For 15 point defects in crystals that contain silver, the density of states near the Fermi level and substitution energy were calculated with r2SCAN, using VASP, and are summarised in the table.

| crystal | crystal structure | defect | DOS within 0.4 eV of the Fermi level (states/eV per atom) | substitution energy (eV) |
|---|---|---|---|---|
| Ag5Pb2O6 | P-31m | N-doped, cell of 26 atoms | 0.072 | 3.09 |
| TaAgS3 | Cmcm | Mo-doped, cell of 30 atoms | 0.118 | 2.09 |
| Ag3Pt | Cu3Au type | Cu-doped, cell of 32 atoms | 0.263 | 0.29 |
| Ag | hcp | Au-doped, cell of 36 atoms | 0.268 | -0.23 |
| BaMgAgGe2 | I-4m2 | In-doped, cell of 45 atoms | 0.269 | 0.32 |
| AlAg | Pm | Zn-doped, cell of 32 atoms | 0.281 | 0.06 |
| SrAg2Si2 | I4/mmm | La-doped, cell of 25 atoms | 0.292 | -0.93 |
| Na3In2Ag | Fd-3m | Zn-doped, cell of 24 atoms | 0.331 | 0.18 |
| Al5Ag | C2/m | Cd-doped, cell of 36 atoms | 0.348 | 0.61 |
| Cu2AgSn | P-6m2 | In-doped, cell of 32 atoms | 0.388 | -0.11 |
| Ag4TeSe5 | I4/m | Bi-doped, cell of 30 atoms | 0.415 | 0.43 |
| TiAg | P4/nmm | Hf-doped, cell of 32 atoms | 0.506 | 0.07 |
| SrAg2 | Imma | Zr-doped, cell of 24 atoms | 0.540 | 2.20 |
| ScAg | CsCl type | Zr-doped, cell of 32 atoms | 0.870 | 0.80 |
| ZrAg | R-3m | Sc-doped, cell of 32 atoms | 0.922 | -0.10 |

Values of the density of states near the Fermi level range from 0.072 states/eV per atom for N-doped Ag5Pb2O6 to 0.922 states/eV per atom for Sc-doped ZrAg. The substitution energy and the density of states near the Fermi level do not appear to be related in any clear way here.

Only neutral defects are considered. Atoms are taken to be exchanged with the pure elements.